## Density of states near the Fermi level and work function across films with (001) faces

Below are 12 films with (001) faces. For each one, the table shows the density of states near the Fermi level and work function that come out of our RPBE calculations in GPAW. We take the crystal structures as relaxed beforehand with PBE, and compute everything here on top of them.

```
crystal        crystal structure                     film  DOS within 0.2 eV of the Fermi level (states/eV per atom)  work function (eV)
Co(001)                        –  12 Å, Co at the surface                                                       1.20                 3.7
TiCoSi(001)                 Pnma                   10.4 Å                                                       1.08                 3.6
Co5Cu2(001)                    –  12 Å, Cu at the surface                                                       1.02                 3.9
CuF2(001)                 P2_1/c                    7.0 Å                                                       0.70                 7.1
MgPb(001)                   C2/m                    5.4 Å                                                       0.58                 3.9
PtSi(001)                   Pnma                    6.0 Å                                                       0.52                 4.7
Li3Mg2(001)                 C2/m                    8.9 Å                                                       0.50                 3.0
NiSi(001)                   Pnma                   14.1 Å                                                       0.43                 4.4
ZrTa2Si6(001)               C222                   20.1 Å                                                       0.38                 4.0
TiN(001)               rock salt                   12.7 Å                                                       0.37                 2.7
Al9Ir2(001)               P2_1/c                   13.1 Å                                                       0.34                 4.3
HfC(001)               rock salt                    9.3 Å                                                       0.15                 3.9
```

If we scan the density of states near the Fermi level column, Co(001) comes out on top and HfC(001) ends up at the bottom. Knowing the density of states near the Fermi level of a crystal here tells us little about its work function. Averaging the density of states near the Fermi level over the 3 crystals that contain cobalt gives 1.10 states/eV per atom. Over the remaining crystals it gives 0.44 states/eV per atom.